## Crystals with the rock-salt structure: minimum direct gap and effective electron mass

Listed below are 6 crystals with the rock-salt structure with their minimum direct gap and effective electron mass. These are calculated values, obtained with LDA in ABINIT.

| crystal | minimum direct gap (eV) | electron mass (mₑ) |
|---|---|---|
| SrS | 2.62 | 0.39 |
| PbTe | 0.58 | 0.12 |
| LiF | 9.75 | 0.98 |
| AlN | 6.21 | 0.40 |
| LiCl | 6.60 | 0.42 |
| CaS | 2.84 | 0.38 |

Of the crystals in the table, LiF has the largest minimum direct gap, at 9.75 eV, and PbTe has the smallest minimum direct gap, at 0.58 eV. The minimum direct gap and the effective electron mass tend to rise together: crystals with a larger minimum direct gap mostly show a larger effective electron mass. For CaS and SrS the tendency is reversed. The minimum direct gap is 2.84 eV for CaS and 2.62 eV for SrS, while the effective electron mass is 0.38 mₑ and 0.39 mₑ, so that the effective electron mass of CaS is smaller despite its larger minimum direct gap.